**Table of substitution energy, maximum gap near the Fermi level and change in volume per atom for point defects in crystals that contain nitrogen**

For this exercise we computed the substitution energy, maximum gap near the Fermi level and change in volume per atom of 12 point defects in crystals that contain nitrogen with HSE06, using the unnamed code, and collected the results in the following table.

| crystal | crystal structure | defect | substitution energy (eV) | max. gap near the Fermi level (eV) | change in volume (%) |
|---|---|---|---|---|---|
| CuBC4N4 | P-43m | Ag-doped, cell of 40 atoms | 0.8 | 4.78 | 4.47 |
| ZnCN2 | I-42d | Cd-doped, cell of 48 atoms | 0.8 | 4.67 | 1.98 |
| ScN | rock salt | Y-doped, cell of 54 atoms | 1.1 | 0.91 | 1.10 |
| ZrZnN2 | P3m1 | P-doped, cell of 36 atoms | 1.2 | 2.77 | 2.71 |
| MgGeN2 | Pna2_1 | Sn-doped, cell of 32 atoms | 1.3 | 3.84 | 2.22 |
| ZnGaNO | Pca2_1 | P-doped, cell of 32 atoms | 1.5 | 2.34 | 3.98 |
| AgBC4N4 | P-43m | As-doped, cell of 40 atoms | 2.3 | 4.89 | 3.11 |
| SiN2 | Pa-3 | Sn-doped, cell of 48 atoms | 5.1 | 6.33 | 2.92 |
| Hf3N4 | I-43d | Ba-doped, cell of 28 atoms | 6.4 | 2.28 | 9.88 |
| Ge3N4 | P6_3/m | Au-doped, cell of 42 atoms | 7.7 | 1.34 | 0.23 |
| Si2N2O | Cmc2_1 | Pd-doped, cell of 60 atoms | 9.7 | 3.47 | 0.67 |
| TaNO | P2_1/c | Sb-doped, cell of 48 atoms | 9.7 | 1.45 | 4.39 |

Of all the crystals here, Ba-doped Hf3N4 has the largest change in volume per atom (9.88 %), while Au-doped Ge3N4 has the smallest (0.23 %). The change in volume per atom and the maximum gap near the Fermi level do not appear to be related in any clear way for these crystals. In change in volume per atom, Ag-doped CuBC4N4 and Sb-doped TaNO hardly differ (4.47 % against 4.39 %). In maximum gap near the Fermi level, however, they do: 4.78 eV for Ag-doped CuBC4N4, 1.45 eV for Sb-doped TaNO.